For 15 crystals that contain nickel, density, bulk modulus and elastic constant C13 were calculated with MACE-MPA-0 in MACE and are tabulated below.

| crystal | density (g/cm³) | bulk modulus (GPa) | C13 (GPa) |
|---|---|---|---|
| Ni2SiGe (Pmm2) | 7.3 | 156.8 | 112.1 |
| MnFeNi2 (I-4m2) | 8.1 | 159.1 | 114.2 |
| CoNi3Cu2Sn6 (P-3m1) | 8.3 | 94.3 | 63.1 |
| FeNi3S8 (R-3) | 4.8 | 114.2 | 66.8 |
| InNi2AgSb (P3m1) | 8.7 | 90.6 | 51.0 |
| NiIr3Si4 (R3) | 12.1 | 250.3 | 181.1 |
| NiPdSi4 (P4/mmm) | 5.1 | 138.8 | 121.7 |
| HfNbNi6 (P-6m2) | 10.2 | 204.9 | 135.9 |
| Ti3NiPt2Ge3 (I-4m2) | 8.7 | 151.0 | 127.5 |
| Mn2FeNi (P4/mmm) | 7.8 | 130.6 | 122.9 |
| Hf2NiIr (P4/mmm) | 14.9 | 160.2 | 155.4 |
| CoNiPtRu (P4mm) | 13.3 | 220.6 | 164.4 |
| GaCo4Ni3 (P4/mmm) | 8.9 | 189.4 | 149.1 |
| CrFeNi3Pt3 (P-4m2) | 13.6 | 213.0 | 169.3 |
| FeNiGe2O6 (R-3) | 5.2 | 115.4 | 42.8 |

The highest elastic constant C13 belongs to NiIr3Si4 (181.1 GPa), the lowest to FeNiGe2O6 (42.8 GPa). Where the bulk modulus is higher, the elastic constant C13 is usually higher too. One case against the tendency is Ni2SiGe versus Mn2FeNi: bulk modulus 156.8 GPa against 130.6 GPa, but elastic constant C13 112.1 GPa against 122.9 GPa, so the elastic constant C13 of Ni2SiGe is lower.